For 11 crystals that contain cobalt, the density, volume per atom and maximum atomic spin moment were calculated with PBE in VASP. The results are listed in the table below. These calculations say nothing about whether each crystal can be made. Some of the crystals exist only on paper.

| crystal | structure | density (g/cm³) | volume per atom (Å³) | max. spin moment of an atom (μB) |
|---|---|---|---|---|
| CoO | R-3m | 6.75 | 9.2 | 2.4 |
| Mn2Co3Ni3 | P-4m2 | 8.67 | 11.1 | 2.9 |
| Co8SiGe3 | P-6m2 | 8.75 | 11.4 | 0.1 |
| CoCu | NiAs type | 8.88 | 11.4 | 1.6 |
| ZnFeCo2 | P4/mmm | 8.51 | 11.7 | 2.7 |
| Al2CoNiRu2 | Cmmm | 8.17 | 12.7 | 0.8 |
| TiMn2Co4Sb | P4/mmm | 8.20 | 13.0 | 3.5 |
| CoNiPd2 | P4/mmm | 10.33 | 13.3 | 2.0 |
| Co2HgO3 | Cm | 7.08 | 14.3 | 2.6 |
| AlCoMo6 | Pm-3 | 9.19 | 14.9 | 0.5 |
| Ba2Ti2Co2As4O | I4/mmm | 6.05 | 20.1 | 0.5 |

In this set of crystals, maximum atomic spin moment and density appear to be unrelated. No crystal in the table exceeds the density of CoNiPd2, which is 10.33 g/cm³, and none falls below that of Ba2Ti2Co2As4O, which is 6.05 g/cm³.